Listed here are distance to the site's neighbours and substitution energy for 8 chlorine-doped crystals. They were obtained from calculations with CP2K 2026.2 at the PBE level.

| crystal | crystal structure | defect | mean distance to neighbours (Å) | substitution energy (eV) |
|---|---|---|---|---|
| SnSiO4 | Cmmm | Cl-doped, cell of 24 atoms | 2.18 | 5.7 |
| SiGeO4 | C2 | Cl-doped, cell of 36 atoms | 2.25 | 4.9 |
| HfSeS | – | Cl-doped, sheet, cell of 27 atoms | 2.70 | -0.4 |
| Sr3PbO | Pm-3m | Cl-doped, cell of 35 atoms | 2.90 | 2.8 |
| PbS | I4/mmm | Cl-doped, −0.5% biaxial strain in the (001) plane, cell of 32 atoms | 3.12 | -0.2 |
| SnPbSeS | Pmm2 | Cl-doped, cell of 32 atoms | 3.14 | -0.3 |
| Pb3TeS2 | P-3m1 | Cl-doped, cell of 24 atoms | 3.25 | -0.5 |
| RbSn2AsBr2 | P-6m2 | Cl-doped, cell of 24 atoms | 3.31 | -0.3 |

The distance to the site's neighbours ranges from 2.18 Å for Cl-doped SnSiO4 to 3.31 Å for Cl-doped RbSn2AsBr2. Crystals with a higher substitution energy tend to have a smaller distance to the site's neighbours, though not in every case. A counterexample is Cl-doped PbS against Cl-doped HfSeS: its substitution energy is higher (-0.2 eV against -0.4 eV), but its distance to the site's neighbours of 3.12 Å is larger than the 2.70 Å of Cl-doped HfSeS. The mean distance to the site's neighbours is 2.44 Å over the 3 crystals that contain oxygen and 3.10 Å over all other entries.

The defects are neutral. Their energies refer to atoms exchanged with the pure elements.